### Computed densities of selected crystals of two elements

We calculated the densities of 9 crystals of two elements with PBE, using the unnamed plane-wave code. The results are collected in the table. The mean atomic mass in the table is not a result of the calculations. It follows directly from the formula.

| crystal | structure | mean atomic mass (u) | density (g/cm³) |
|---|---|---|---|
| Ta3Ga | P6_3/mmc | 153.14 | 14.5 |
| WSe2 | P4/mmm | 113.93 | 8.1 |
| TiTe | P6/mmm | 87.73 | 5.2 |
| SrTi | P4/mmm | 67.74 | 3.8 |
| Ca3As2 | P6/mmm | 54.02 | 2.2 |
| GaO | P-6m2 | 42.86 | 4.7 |
| MnCl3 | ReO3 type | 40.32 | 2.5 |
| CaCl | P4/mmm | 37.76 | 2.4 |
| MgH2 | rutile | 8.77 | 1.4 |

The highest density in the table belongs to Ta3Ga, at 14.5 g/cm³. The lowest belongs to MgH2, at 1.4 g/cm³. If one sorts the crystals by mean atomic mass, the density mostly increases along with it: a higher mean atomic mass tends to come with a higher density. The tendency does not hold for Ca3As2 and MnCl3. With 54.02 u against 40.32 u, Ca3As2 has the higher mean atomic mass, but with 2.2 g/cm³ against 2.5 g/cm³, its density is lower. The volume per atom of Ca3As2 is 41.30 Å³, that of MnCl3 only 26.74 Å³. This difference accounts for the lower density of Ca3As2, despite its heavier atoms, because density is the mean atomic mass divided by the volume per atom.

With PBE, the calculated volumes usually come out slightly above the measured values, and the densities correspondingly slightly below.